The table lists band gap and effective electron mass for 8 crystals that contain yttrium. I calculated all values with LDA in Quantum ESPRESSO. Before computing the values, I relaxed the structures with PBE.

\begin{tabular}{lrrr}
\hline
crystal & structure & band gap (eV) & electron mass (mₑ) \\
\hline
Y2ScInN4 & C2/m & 0.886 & 0.38 \\
La5YO9 & R3 & 3.825 & 1.20 \\
Y2ScInN4 & R3m & 0.784 & 0.38 \\
YBi2ClO4 & P4/mmm & 1.285 & 0.26 \\
YScInN3 & P3m1 & 1.100 & 0.48 \\
YScSi2O7 & C2 & 4.504 & 1.90 \\
Y2Sc2InN5 & R3m & 0.535 & 0.35 \\
YScIn2N4 & P-1 & 0.769 & 0.13 \\
\hline
\end{tabular}

YScSi2O7 has the largest band gap in the table, 4.504 eV. Y2Sc2InN5 has the smallest, 0.535 eV. Where the band gap is larger, the effective electron mass is mostly larger as well.

One exception: YBi2ClO4 has a larger band gap than Y2ScInN4 (R3m), 1.285 eV against 0.784 eV, but its effective electron mass is smaller, 0.26 mₑ against 0.38 mₑ. The 5 crystals that contain indium have a mean band gap of 0.815 eV. The others average 3.205 eV.